### Mean nearest-neighbour distance and density of states near the Fermi level of sheets that contain germanium

This exercise uses 9 sheets that contain germanium. Their mean nearest-neighbour distance and density of states near the Fermi level come from calculations with PBEsol in VASP.

```
crystal,mean nearest-neighbour distance (Å),DOS within 0.2 eV of the Fermi level (states/eV per atom)
GeSeS,2.46,0.16
Ge2Se3S,2.48,0.26
Ge2SnTeSe3S2,2.53,0.26
Ga2GeSe4,2.55,0.19
CrWGe2Te6,2.60,0.76
ScInGeTe4,2.83,0.45
GaInGeTe4,2.83,0.30
GeSnPbTe4,2.94,0.52
InGeBiTe4,2.95,0.33
```

The mean nearest-neighbour distance and the density of states near the Fermi level mostly rise together. A crystal with a larger mean nearest-neighbour distance usually has a higher density of states near the Fermi level. The trend fails for InGeBiTe4 and CrWGe2Te6. Their mean nearest-neighbour distance values are 2.95 Å and 2.60 Å. Their density of states near the Fermi level values are 0.33 states/eV per atom and 0.76 states/eV per atom. The density of states near the Fermi level of InGeBiTe4 is lower, although its mean nearest-neighbour distance is larger. InGeBiTe4 has the largest mean nearest-neighbour distance in the table, 2.95 Å. The smallest mean nearest-neighbour distance belongs to GeSeS, with 2.46 Å.